This table reports calculated maximum zone-centre phonon frequency without LO shift, volume per atom and band gap for 7 crystals that contain nitrogen. The calculations were made with RPBE in Quantum ESPRESSO 7.5.

| crystal | structure | max. phonon at Γ, no LO shift (cm⁻¹) | volume per atom (Å³) | band gap (eV) |
|---|---|---|---|---|
| B2PN | R3m | 964.3 | 8.917 | 0.461 |
| TiN | rock salt | 487.6 | 9.735 | 0.000 |
| NbN | rock salt | 361.1 | 10.906 | 0.000 |
| HfN | rock salt | 472.8 | 11.890 | 0.000 |
| ZrN | rock salt | 463.8 | 12.275 | 0.000 |
| ScInN2 | P4/mmm | 480.6 | 12.520 | 0.370 |
| YScN2 | P4/mmm | 504.4 | 13.473 | 0.171 |

Crystals with a larger band gap mostly have a higher maximum zone-centre phonon frequency without LO shift as well. Compared with TiN, ScInN2 has a larger band gap, 0.370 eV against 0.000 eV. Its maximum zone-centre phonon frequency without LO shift, however, is lower: 480.6 cm⁻¹ for ScInN2 and 487.6 cm⁻¹ for TiN. No consistent trend in maximum zone-centre phonon frequency without LO shift appears along TiN 487.6 cm⁻¹, ZrN 463.8 cm⁻¹, HfN 472.8 cm⁻¹, even though only one element changes down a group. Of the crystals in the table, B2PN has the highest maximum zone-centre phonon frequency without LO shift (964.3 cm⁻¹) and NbN the lowest (361.1 cm⁻¹).